### Calculated gap between filled and empty levels, maximum atomic spin moment, outward shift of the neighbours and maximum shift of a host atom of point defects in crystals that contain chlorine

For 11 point defects in crystals that contain chlorine, the gap between filled and empty levels, maximum atomic spin moment, outward shift of the neighbours and maximum shift of a host atom were calculated with r2SCAN using VASP, and the results are given below.

| crystal | crystal structure | defect | gap between filled and empty levels (eV) | max. spin moment of an atom (μB) | mean outward shift of neighbours (Å) | max. shift of a host atom (Å) |
|---|---|---|---|---|---|---|
| Na3BrCl2 | I4/mmm | Cl vacancy, cell of 29 atoms | 0.594 | 0.01 | 0.01 | 0.0 |
| K4ICl3 | Pm-3m | K vacancy (next to 4 Cl and 2 I), cell of 31 atoms | 0.899 | 0.29 | -0.35 | 1.6 |
| ZnSiCl6 | R-3 | Zn vacancy, cell of 31 atoms | 0.000 | 0.13 | 0.09 | 0.1 |
| Rb2ZnNiCl6 | P-3m1 | Cl vacancy, cell of 29 atoms | 0.020 | 1.54 | 0.18 | 0.3 |
| LuYCl6 | P-6 | Cl vacancy (next to 8 Cl, 2 Lu and 1 Y), cell of 23 atoms | 0.660 | 0.20 | -0.02 | 0.4 |
| Cs2ReCl6 | Fm-3m | Cs vacancy, cell of 35 atoms | 0.000 | 2.28 | 0.02 | 0.0 |
| KNaCl2 | P4/mmm | Na vacancy, cell of 31 atoms | 0.000 | 0.06 | 0.31 | 0.3 |
| BaClF | P4/nmm | Cl vacancy, cell of 23 atoms | 0.916 | 0.02 | -0.01 | 0.0 |
| Na3ClO | Pm-3m | Na vacancy, cell of 34 atoms | 0.065 | 0.35 | 0.04 | 0.5 |
| CsRbICl | P4mm | Rb vacancy, cell of 31 atoms | 0.000 | 0.12 | 0.10 | 0.8 |
| CaCl2 | fluorite | Cl vacancy, cell of 23 atoms | 0.810 | 0.04 | -0.02 | 0.1 |

Across the table, the outward shift of the neighbours tends to be smaller in crystals whose gap between filled and empty levels is larger. The Cl vacancy in Rb2ZnNiCl6 departs from this pattern relative to the Cs vacancy in Cs2ReCl6. Its gap between filled and empty levels is larger, 0.020 eV against 0.000 eV, while its outward shift of the neighbours is larger, 0.18 Å against 0.02 Å. The gap between filled and empty levels hardly differs between the K vacancy in K4ICl3 (0.899 eV) and the Cl vacancy in BaClF (0.916 eV), while the outward shift of the neighbours does: -0.35 Å against -0.01 Å. At 0.31 Å, the outward shift of the neighbours of the Na vacancy in KNaCl2 is the largest in the table. The smallest is that of the K vacancy in K4ICl3, at -0.35 Å.